## Calculated density and volume per atom of crystals that contain barium

The following table presents calculated values of the density and volume per atom for 8 crystals that contain barium. The calculations were performed in VASP 6.6.1 with PBEsol.

```
crystal             density (g/cm³)  volume per atom (Å³)
Ba2SO (Pnnm)                  5.096                26.291
Ba3P2S8 (P-3m1)               3.796                24.575
BaHfPCl (R3m)                 6.598                24.049
BaAuTeF (P4/nmm)              8.565                23.310
Ba2CdHgO4 (P4/mmm)            6.612                20.458
Ba3ZrPb2O9 (P-3m1)            7.652                15.358
Ba2TaPbO6 (P4/mmm)            8.213                15.342
BaEuV2O6 (P4/mmm)             7.056                11.464
```

In most cases, a larger volume per atom is accompanied by a lower density. The tendency does not hold for BaAuTeF and BaEuV2O6. The volume per atom is 23.310 Å³ for BaAuTeF and 11.464 Å³ for BaEuV2O6, but the density of BaAuTeF, 8.565 g/cm³, is higher than the 7.056 g/cm³ of BaEuV2O6.

The greater density of BaAuTeF compared with BaEuV2O6 follows entirely from its heavier atoms. The mean atomic mass of BaAuTeF is 120.22 u, whereas that of BaEuV2O6 is 48.72 u, and this difference outweighs the larger volume per atom of BaAuTeF, since density equals mean atomic mass divided by volume per atom. The density ranges from 3.796 g/cm³ for Ba3P2S8 to 8.565 g/cm³ for BaAuTeF.